Here we look at 12 crystals that contain nitrogen. For each one, PBE calculations in CP2K gave the effective electron mass and effective hole mass shown in the table. The structures themselves were relaxed with PBEsol, not with the method used for the values.

| crystal | electron mass (mₑ) | hole mass (mₑ) |
|---|---|---|
| YSc3B2N6 (Cm) | 1.28 | 1.533 |
| InAlN2 (Cm) | 0.17 | 0.498 |
| Ga2B2PN3 (Amm2) | 0.25 | 0.535 |
| Sc2AlInN4 (Cm) | 0.53 | 0.516 |
| Y2Sc3AlN6 (Cm) | 0.23 | 0.591 |
| AlGa4In2N7 (Imm2) | 0.13 | 0.385 |
| BaLi4N2 (I4_1/amd) | 0.31 | 1.986 |
| Ti3Si3N8 (P-6) | 1.18 | 1.795 |
| Al2InN3 (Cc) | 0.24 | 0.727 |
| Sc2AlInN4 (R-3m) | 0.53 | 0.651 |
| CaGaTlN2 (Cm) | 0.12 | 0.421 |
| MgHf2ZnAl8N12 (Cm) | 0.40 | 1.418 |

BaLi4N2 has the largest effective hole mass, 1.986 mₑ, and AlGa4In2N7 the smallest, 0.385 mₑ. Where the effective hole mass is larger, the effective electron mass is usually larger too. Not every pair follows this. For Al2InN3 and Sc2AlInN4 (Cm) the effective hole mass is 0.727 mₑ and 0.516 mₑ, and the effective electron mass is 0.24 mₑ and 0.53 mₑ, so Al2InN3 has the larger effective hole mass but the smaller effective electron mass. Take the 3 crystals that contain gallium. Their mean effective hole mass is 0.447 mₑ, against 1.079 mₑ for the others.